The table below lists the density of states near the Fermi level, mean nearest-neighbour distance and surface energy of 10 films with (11-20) faces that contain nitrogen, as calculated with PBEsol in VASP 6.6.1.

| crystal | crystal structure | film | DOS within 0.2 eV of the Fermi level (states/eV per atom) | mean nearest-neighbour distance (Å) | surface energy (J/m²) |
|---|---|---|---|---|---|
| Ti2N(11-20) | R-3m | 7.5 Å | 0.99 | 1.9888 | 2.964 |
| HfNbCN(11-20) | P3m1 | 9.3 Å | 0.54 | 2.1376 | 3.410 |
| ZrHfN2(11-20) | P-6m2 | 4.7 Å | 0.65 | 2.1003 | 2.815 |
| Ti2NO(11-20) | R-3m | 4.5 Å | 0.79 | 2.0119 | 2.545 |
| TaNbN(11-20) | P3m1 | 7.8 Å | 0.62 | 2.0841 | 2.969 |
| ZrNbCN(11-20) | R3m | 8.0 Å | 0.42 | 2.1204 | 3.063 |
| Zr2CN(11-20) | R-3m | 4.9 Å | 0.41 | 2.2357 | 3.352 |
| WMoN(11-20) | R3m | 5.7 Å | 0.69 | 2.0111 | 3.015 |
| HfTaN2(11-20) | P-6m2 | 4.5 Å | 0.71 | 2.0373 | 2.717 |
| TiNb3CN3(11-20) | R3m | 7.7 Å | 0.42 | 2.0497 | 2.779 |

- Looking down the column for density of states near the Fermi level, we find the highest value for Ti2N(11-20) (0.99 states/eV per atom) and the lowest for Zr2CN(11-20) (0.41 states/eV per atom).
- By and large, the mean nearest-neighbour distance falls as the density of states near the Fermi level rises in this table, so that a higher density of states near the Fermi level usually means a smaller mean nearest-neighbour distance.
- Compare ZrHfN2(11-20) with TiNb3CN3(11-20). The density of states near the Fermi level of ZrHfN2(11-20) is 0.65 states/eV per atom, that of TiNb3CN3(11-20) 0.42 states/eV per atom, and yet the mean nearest-neighbour distance of ZrHfN2(11-20) (2.1003 Å) is larger than that of TiNb3CN3(11-20) (2.0497 Å).
- Among the crystals listed, 4 contain carbon. Their density of states near the Fermi level averages 0.45 states/eV per atom, compared with 0.74 states/eV per atom for the others.